Here we have 8 films with (110) faces, and for each of them the work function, surface energy and mean nearest-neighbour distance as calculated with LDA. The calculations were run in CP2K 2026.2.

```
crystal       crystal structure    film  work function (eV)  surface energy (J/m²)  mean nearest-neighbour distance (Å)
MgSc(110)             CsCl type  10.1 Å                 3.9                  1.146                                3.057
YAl(110)              CsCl type  10.1 Å                 3.6                  1.348                                3.031
ScNi2Sb(110)            Heusler   8.7 Å                 3.9                  1.358                                2.495
NiSn(110)                  Pnma   9.6 Å                 4.6                  1.577                                2.459
Al2NiCu(110)             P4/mmm   4.1 Å                 4.8                  1.636                                2.428
AlNi(110)             CsCl type  10.1 Å                 4.9                  1.952                                2.402
TiAg(110)                P4/nmm   8.1 Å                 4.2                  1.985                                2.746
MoSi2(110)               I4/mmm   6.8 Å                 4.7                  2.573                                2.532
```

The work function and the mean nearest-neighbour distance tend to run against each other. Where the work function is larger, the mean nearest-neighbour distance is mostly smaller. The tendency does not always hold. For TiAg(110) the work function is 4.2 eV, for ScNi2Sb(110) it is 3.9 eV. The mean nearest-neighbour distance of TiAg(110) is 2.746 Å, which is larger than the 2.495 Å of ScNi2Sb(110). Of all the crystals listed, MgSc(110) has the largest mean nearest-neighbour distance (3.057 Å) and AlNi(110) the smallest (2.402 Å).